**The minimum direct gap, density and lattice parameter a of crystals of space group P3m1 that contain sulfur from calculation**

The table lists the minimum direct gap, density and lattice parameter a of 8 crystals of space group P3m1 that contain sulfur, calculated with SCAN in GPAW. Unlike the other columns, the mean atomic mass was derived from the formula rather than calculated.

| crystal | minimum direct gap (eV) | density (g/cm³) | mean atomic mass (u) | a (Å) |
|---|---|---|---|---|
| Zn2Be2SeS3 | 2.8 | 3.81 | 40.5 | 3.670 |
| CuAsS2 | 1.0 | 4.65 | 50.6 | 3.693 |
| ScCuS2 | 1.8 | 3.97 | 43.2 | 3.731 |
| CdZnS2 | 1.8 | 4.54 | 60.5 | 3.947 |
| Zn2Cd2SeS3 | 1.6 | 4.80 | 66.3 | 4.004 |
| Zn2TeS | 0.7 | 5.11 | 72.6 | 4.045 |
| Ca2Zn2SeS3 | 2.0 | 3.14 | 48.3 | 4.115 |
| Cd2TeS | 0.4 | 5.39 | 96.1 | 4.368 |

Of the crystals listed, Cd2TeS had the largest lattice parameter a (4.368 Å) and Zn2Be2SeS3 the smallest (3.670 Å). Crystals with a larger lattice parameter a mostly showed a higher mean atomic mass as well. One deviation concerned Ca2Zn2SeS3 and CdZnS2. Although Ca2Zn2SeS3 had the larger lattice parameter a, with 4.115 Å against 3.947 Å, its mean atomic mass (48.3 u) was lower than that of CdZnS2 (60.5 u). Averaged over the 3 crystals that contain cadmium, the lattice parameter a was 4.106 Å. The remaining crystals averaged 3.851 Å.